Calculated mean nearest-neighbour distance and minimum direct gap of sheets that contain antimony

The table holds mean nearest-neighbour distance and minimum direct gap for 11 sheets that contain antimony. The values come from r2SCAN calculations run in VASP.

| crystal | mean nearest-neighbour distance (Å) | minimum direct gap (eV) |
|---|---|---|
| Ge2BiSbS5 | 2.70 | 0.90 |
| AlSbTeSe2 | 2.74 | 0.98 |
| SnBiSbSe4 | 2.89 | 0.98 |
| BiSb5Te7Se2 | 2.96 | 0.99 |
| GaSnSbS4 | 2.64 | 0.99 |
| YGe2SbS5 | 2.68 | 0.99 |
| BiSb3Te3Se3 | 2.89 | 1.08 |
| InSbTe3 | 2.97 | 1.18 |
| BaSb2Te4 | 3.15 | 1.39 |
| ScBiSb2S6 | 2.57 | 1.82 |
| Ge3Sb2O9 | 1.77 | 4.69 |

Sorting by minimum direct gap gives no recognisable order in mean nearest-neighbour distance. Mean nearest-neighbour distance ranges from 1.77 Å for Ge3Sb2O9 to 3.15 Å for BaSb2Te4.